Minimum optical phonon frequency and Young's modulus of crystals of space group Imm2 that contain phosphorus

Calculated minimum optical phonon frequency and Young's modulus are given for 9 crystals of space group Imm2 that contain phosphorus. The calculations were done with PET-OMAD-S+D3(BJ) in UPET.

```
crystal	min. optical phonon at Γ (cm⁻¹)	Young's modulus (GPa)
Al4GaP5	84.90	110
Ga5As2P3	61.20	108
Al5As2P3	74.38	102
Al3In2P5	55.15	95
AlGaInP3	66.32	95
Ga2In3AsP4	46.16	85
Al3In2As4P	44.09	80
In5As2P3	44.33	75
In3SbAsP	37.38	58
```

The Young's modulus ranges from 58 GPa for In3SbAsP to 110 GPa for Al4GaP5. On the whole, the minimum optical phonon frequency is higher in crystals whose Young's modulus is higher. The trend is not without exceptions. Ga5As2P3 is an exception. Its Young's modulus is higher than that of Al5As2P3 (108 GPa against 102 GPa). Yet its minimum optical phonon frequency, 61.20 cm⁻¹, is lower than that of Al5As2P3, 74.38 cm⁻¹.

The calculations leave open whether all of these crystals can be made. Some are known only on paper.